# Table of band gap, mean nearest-neighbour distance and surface energy for films that contain aluminium

Calculations with PBEsol, carried out in VASP 6.6.1, gave the band gap, mean nearest-neighbour distance and surface energy of 19 films that contain aluminium shown in the table.

```
crystal,crystal structure,film,band gap (eV),mean nearest-neighbour distance (Å),surface energy (J/m²)
ScTaAlGa(110),Pmm2,9.4 Å,0.0,2.731,1.6
MgAl4(001),C2/m,6.2 Å,0.0,2.863,1.2
Al4CuPt(110),Cmme,4.4 Å,0.0,2.524,1.3
Al3CuAg(11-20),P3m1,4.2 Å,0.0,2.552,1.0
Al3GaBiAs3(11-20),R3m,6.2 Å,0.0,2.489,0.6
Al2Ga3Sb5(11-20),R3m,6.5 Å,0.0,2.653,0.6
Al6SbAs3P2(010),Cm,6.0 Å,0.0,2.404,0.9
Al2Cu(110),antifluorite,10.1 Å,0.0,2.476,1.4
Al3Rh(111),Cu3Au type,6.7 Å,0.0,2.656,0.9
Al3CoCu(11-20),P3m1,8.1 Å,0.0,2.398,1.8
AlBAs2(11-20),R3m,9.2 Å,0.3,2.150,0.6
AlGa3Sb4(010),Cm,8.7 Å,0.6,2.645,0.6
Al4SbAs2P(010),Cm,8.1 Å,1.0,2.424,0.7
ScAlN2(101),I4_1/amd,7.7 Å,1.3,1.971,1.8
AlGaPN(11-20),P3m1,6.9 Å,1.5,1.980,0.5
AlGa2P3(100),Imm2,3.9 Å,1.9,2.285,0.7
ScAl3N4(010),Cm,4.8 Å,2.0,1.854,2.0
GaAlN2(11-20),P3m1,9.4 Å,2.3,1.864,2.1
TaAlO4(100),C2/m,5.8 Å,4.4,1.841,0.7
```

No clear relation between the mean nearest-neighbour distance and the surface energy was found in this table. For GaAlN2(11-20) and TaAlO4(100), the mean nearest-neighbour distance was almost equal, 1.864 Å versus 1.841 Å, while the surface energy was 2.1 J/m² for GaAlN2(11-20) and 0.7 J/m² for TaAlO4(100). The surface energy ranged from 0.5 J/m² for AlGaPN(11-20) to 2.1 J/m² for GaAlN2(11-20). The 3 crystals that contain scandium had a mean surface energy of 1.8 J/m², compared with 1.0 J/m² for the remainder.